UPET calculations with PET-MAD-S 1.6 gave the elastic constant C11, Poisson's ratio and elastic constant C12 of the 15 crystals that contain indium tabulated below.

```
crystal         structure  C11 (GPa)  Poisson's ratio  C12 (GPa)
AlGaInN3             I4mm     522.96             0.27         46
AlGa3In4N8            P-4     226.81             0.29        132
ZnIn2O4            spinel     215.98             0.32        122
InAu5                 R32     130.30             0.42         97
In2AsP               P3m1      99.73             0.30         46
AlGaInSb3            I4mm      96.07             0.29         62
In2SbN              P-4m2      90.10             0.38         64
AlIn2SbAs2           P3m1      89.28             0.30         37
Al3In3Sb4As2         P3m1      87.63             0.29         34
GaIn4Sb2P3            R3m      86.53             0.30         35
AlGa2InSb4            R3m      84.18             0.27         29
InCuTe2              P3m1      72.22             0.33         36
LiInAg2           Heusler      68.96             0.37         60
In2AgBiSe2          I-4m2      68.16             0.36         27
InBi          zinc blende      47.66             0.29         27
```

- Mean elastic constant C12: 81 GPa for the 3 crystals that contain nitrogen, 51 GPa for the rest.
- As a rule, the elastic constant C11 is higher where the elastic constant C12 is higher.
- Against this, LiInAg2 has a higher elastic constant C12 than Al3In3Sb4As2 (60 GPa against 34 GPa) but a lower elastic constant C11 (68.96 GPa against 87.63 GPa).
- Another exception concerns In2SbN, whose elastic constant C12 of 64 GPa is higher than the 46 GPa of AlGaInN3, but whose elastic constant C11 of 90.10 GPa is lower than the 522.96 GPa of AlGaInN3.